### Crystals of space group Pm that contain silicon: formation energy and lattice parameter b

Calculations with LAK in VASP were performed for 8 crystals of space group Pm that contain silicon, and the resulting formation energy and lattice parameter b are collected in the table below.

| crystal | formation energy (eV/atom) | b (Å) |
|---|---|---|
| TiTaSiGe | -0.39 | 3.78 |
| ZrTiSiGe | -0.69 | 3.79 |
| ZrTi3Si4 | -0.74 | 3.69 |
| TiPtSiGe | -0.48 | 3.64 |
| TiPt3Si4 | -0.55 | 3.57 |
| ZrNb3Si4 | -0.64 | 3.78 |
| ZrTa3Si4 | -0.49 | 3.82 |
| PdPtIr2Si4 | -0.64 | 3.53 |

ZrTa3Si4 is found to have the largest lattice parameter b in the table (3.82 Å), while PdPtIr2Si4 has the smallest (3.53 Å). No consistent connection is found between the lattice parameter b and the formation energy of the crystals listed. Averaged over the 3 crystals that contain platinum, the lattice parameter b is 3.58 Å, and averaged over the others, 3.77 Å. TiTaSiGe and ZrTiSiGe have nearly the same lattice parameter b (3.78 Å and 3.79 Å), but clearly different values of the formation energy (-0.39 eV/atom and -0.69 eV/atom).